The table lists the maximum atomic spin moments of 7 crystals that contain cobalt, calculated with WC in FLEUR MaX-R8.1. The geometries come from an earlier relaxation with PBEsol. Mean atomic mass is determined by the formula and was not calculated.

```json
[
  {"crystal": "Li4In2CoAg (R3m)", "mean atomic mass (u)": 53, "max. spin moment of an atom (μB)": 0.5},
  {"crystal": "FeCo (Cmme)", "mean atomic mass (u)": 57, "max. spin moment of an atom (μB)": 2.4},
  {"crystal": "CoRuSi2 (P2_1)", "mean atomic mass (u)": 54, "max. spin moment of an atom (μB)": 0.4},
  {"crystal": "Cd2Fe3Co3C2 (P4mm)", "mean atomic mass (u)": 59, "max. spin moment of an atom (μB)": 1.5},
  {"crystal": "FeCoNiPd (Pmmm)", "mean atomic mass (u)": 70, "max. spin moment of an atom (μB)": 2.9},
  {"crystal": "Cd3CoO4 (Pm-3m)", "mean atomic mass (u)": 58, "max. spin moment of an atom (μB)": 2.6},
  {"crystal": "MnCoGe (P6_3/mmc)", "mean atomic mass (u)": 62, "max. spin moment of an atom (μB)": 2.4}
]
```

At the two ends of the range in maximum atomic spin moment stand FeCoNiPd, with 2.9 μB, and CoRuSi2, with 0.4 μB. A higher mean atomic mass generally goes with a larger maximum atomic spin moment. The trend does not hold for Cd2Fe3Co3C2 against FeCo. Although Cd2Fe3Co3C2 has a higher mean atomic mass, 59 u compared with 57 u, its maximum atomic spin moment of 1.5 μB is smaller than the 2.4 μB of FeCo.